Calculated maximum atomic spin moments of crystals that contain iron

The table below lists the maximum atomic spin moments of 17 crystals that contain iron, as calculated with PBEsol in FLEUR MaX-R8.1. The mean atomic mass is not a calculated result. It follows directly from the chemical formula.

| crystal | structure | mean atomic mass (u) | max. spin moment of an atom (μB) |
|---|---|---|---|
| FeB2 | P6/mmm | 25.8 | 0.617 |
| SrLa2FeO6 | R-3 | 51.7 | 1.715 |
| LaFeAsO | P4/nmm | 71.4 | 0.000 |
| La2MnFeSi2 | P-4m2 | 74.1 | 1.550 |
| Fe2NiPt5 | I4/mmm | 143.2 | 3.132 |
| Fe2Co3Ni6Pt | Pm | 69.6 | 2.751 |
| FeCo3 | Cmmm | 58.2 | 2.461 |
| Fe3Pt | P-4m2 | 90.7 | 2.326 |
| FeP | I4/mmm | 43.4 | 1.641 |
| FeW3 | Fm-3m | 151.8 | 1.867 |
| FeGe2 | I4/mcm | 67.0 | 1.300 |
| Mn2FeNi4Pd | P-4m2 | 63.4 | 3.086 |
| Fe8Ni3Cu | P-3m1 | 57.2 | 2.472 |
| Mn3Fe4 | R-3m | 55.5 | 1.986 |
| FeCu2Mo | Pmmm | 69.7 | 1.910 |
| FeCu3 | Cu3Au type | 61.6 | 2.553 |
| FeTe | NiAs type | 91.7 | 1.544 |

No clear relation between mean atomic mass and maximum atomic spin moment is apparent in this table. A mean maximum atomic spin moment of 2.860 μB is obtained for the 4 crystals that contain nickel, against 1.652 μB for all others. The largest maximum atomic spin moment in the table belongs to Fe2NiPt5 (3.132 μB). The smallest belongs to LaFeAsO (0.000 μB).